## Films with (101) faces: calculated mean nearest-neighbour distance and surface energy

Using UPET, we computed the mean nearest-neighbour distance and surface energy of 11 films with (101) faces at the PET-OMat-S level. The results are listed in the table.

\begin{tabular}{lrrrr}
\hline
crystal & crystal structure & film & mean nearest-neighbour distance (Å) & surface energy (J/m²) \\
\hline
Cd(101) & I4/mmm & 13.9 Å & 3.101 & 0.5 \\
VSb2(101) & I4/mcm & 8.4 Å & 2.657 & 0.7 \\
CoSn2(101) & I4/mcm & 8.2 Å & 2.627 & 0.7 \\
PtS(101) & P4\_2/mmc & 12.1 Å & 2.298 & 0.8 \\
LaNi2As2(101) & I4/mmm & 3.8 Å & 2.420 & 0.8 \\
Al2Cu(101) & I4/mcm & 3.8 Å & 2.483 & 1.1 \\
TiAu4(101) & I4/m & 6.7 Å & 2.692 & 1.3 \\
Zr2Ir(101) & I4/mcm & 8.5 Å & 2.684 & 1.7 \\
CoPt(101) & P4/mmm & 10.9 Å & 2.607 & 1.7 \\
WSi2(101) & I4/mmm & 12.0 Å & 2.582 & 2.1 \\
FeNi(101) & P4/mmm & 12.3 Å & 2.486 & 2.1 \\
\hline
\end{tabular}

The mean nearest-neighbour distance does not follow the surface energy in any clear way across the table. With a mean nearest-neighbour distance of 3.101 Å, Cd(101) stands at the upper end of the range, while PtS(101), at 2.298 Å, marks the lower end.